Crystals of space group Pm: mean nearest-neighbour distance and density

Please find below the mean nearest-neighbour distance and density of 21 crystals of space group Pm, which I calculated with PET-OMat-S in UPET 0.3.1. I should add that the mean atomic mass comes from the formula, not from the calculations.

| crystal | mean nearest-neighbour distance (Å) | mean atomic mass (u) | density (g/cm³) |
|---|---|---|---|
| PtIr3Ge4 | 2.5004 | 132.8 | 13.6 |
| ZnGa2In2CuO8 | 1.9970 | 44.7 | 6.1 |
| Mn3NiSb3As5 | 2.4322 | 80.3 | 7.5 |
| Ti3Al2Ni3 | 2.5394 | 46.7 | 5.6 |
| AlIn2As3 | 2.5644 | 80.2 | 4.9 |
| Sc3B5P8 | 2.0614 | 27.3 | 3.0 |
| Co2NiPdGe4 | 2.3796 | 71.7 | 8.4 |
| Ga3As3N8 | 1.8458 | 39.0 | 5.0 |
| Cd4TeSe2S | 2.6578 | 95.9 | 5.2 |
| Co3PtSi3Ge | 2.3180 | 66.1 | 8.4 |
| ZrNbRu2Si2 | 2.5525 | 73.7 | 7.9 |
| NiPd3Si2Ge2 | 2.4222 | 72.4 | 7.9 |
| Ti2TaNbSi8 | 2.5141 | 49.5 | 5.6 |
| Zn2Pb4Te5Se | 2.8476 | 139.7 | 6.7 |
| ScAl2GaP4 | 2.3972 | 36.6 | 2.7 |
| Pt8Si7Ge | 2.4358 | 114.4 | 12.3 |
| Ga4Sb2AsP | 2.4929 | 78.5 | 5.0 |
| MgScGaSnN4 | 2.0360 | 39.2 | 4.7 |
| CaZnCd2O4 | 2.1147 | 49.3 | 5.1 |
| Ni7PtSi3Ge | 2.3205 | 63.6 | 9.0 |
| Al5GaSb4AsP | 2.5436 | 66.5 | 4.0 |

The mean nearest-neighbour distance is largest for Zn2Pb4Te5Se and smallest for Ga3As3N8, at 2.8476 Å and 1.8458 Å. There is a general tendency for the mean atomic mass to be higher where the mean nearest-neighbour distance is larger. This does not hold for Ti3Al2Ni3 and Co2NiPdGe4. The mean nearest-neighbour distance of Ti3Al2Ni3 is larger, at 2.5394 Å against 2.3796 Å, but its mean atomic mass is lower, at 46.7 u against 71.7 u.